The table below lists the change in volume per atom and distance to the site's neighbours of 7 point defects in crystals that contain nitrogen, which we calculate with PET-OMat-S+D3(BJ) in UPET 0.3.1.

```
crystal	crystal structure	defect	change in volume (%)	mean distance to neighbours (Å)
Al2PN	Cm	5.56% Zn	0.0	1.996
Ga3AlN4	Cmmm	6.25% C	0.7	2.082
Sc3AlN4	C2/m	16.7% Ti	-2.9	2.127
MgGa2GeN4	Pmm2	In-doped, +2% biaxial strain in the (001) plane, cell of 32 atoms	2.1	2.131
AlGa5N6	Cm	Pb-doped, cell of 36 atoms	2.7	2.160
ScAl4InN6	Cm	8.33% Cd	2.9	2.195
ScAlInN3	P3m1	16.7% O	4.3	2.498
```

Where the distance to the site's neighbours is larger, the change in volume per atom is mostly larger too. The tendency does not hold for Sc3AlN4 with 16.7% Ti and Al2PN with 5.56% Zn. With 2.127 Å against 1.996 Å, Sc3AlN4 with 16.7% Ti has the larger distance to the site's neighbours, yet its change in volume per atom is smaller: -2.9 % against 0.0 %. A close match in distance to the site's neighbours, 2.127 Å for Sc3AlN4 with 16.7% Ti and 2.131 Å for In-doped MgGa2GeN4, comes here with a clear gap in change in volume per atom, -2.9 % against 2.1 %. For the crystals that contain scandium, 3 in number, the mean distance to the site's neighbours is 2.273 Å, while the remaining crystals average 2.092 Å. The distance to the site's neighbours ranges from 1.996 Å for Al2PN with 5.56% Zn to 2.498 Å for ScAlInN3 with 16.7% O.